The distance to the site's neighbours and change in volume per atom shown in the table for 9 point defects in crystals that contain tin are not measured but computed, using PET-MAD-S 1.6 as implemented in UPET 0.3.1.

```
crystal	crystal structure	defect	mean distance to neighbours (Å)	change in volume (%)
CuAg2Sn	Pm	25% Au	2.9311	2.6
Sn4TeSe2S5	Cm	As-doped, cell of 24 atoms	2.7887	1.6
SiGeSn2	R3m	25% Sb	2.6638	1.7
Si3Ge4Sn	Amm2	12.5% Sb, +2.4% biaxial strain in the (001) plane	2.6534	2.2
Si7Sn	P3m1	Mg-doped, cell of 32 atoms	2.5646	2.0
TiFe2Sn	Heusler	25% Al	2.5258	-2.3
Rh3Sn2S2	R-3m	8.33% Fe	2.1770	-1.2
Ge3Sn	Pmn2_1	16.7% B	2.1646	-12.5
SnGeSiC	P3m1	25% N	1.8099	0.6
```

Crystals with a larger distance to the site's neighbours tend to have a larger change in volume per atom as well, although this is a tendency rather than a strict rule. As-doped Sn4TeSe2S5 and Si3Ge4Sn with 12.5% Sb run against this tendency. As-doped Sn4TeSe2S5 has the larger distance to the site's neighbours (2.7887 Å against 2.6534 Å), while its change in volume per atom of 1.6 % is smaller than the 2.2 % of Si3Ge4Sn with 12.5% Sb. TiFe2Sn with 25% Al and SnGeSiC with 25% N also do not follow the pattern, since TiFe2Sn with 25% Al has the larger distance to the site's neighbours of the two, 2.5258 Å to 1.8099 Å, while its change in volume per atom of -2.3 % is smaller than the 0.6 % of SnGeSiC with 25% N.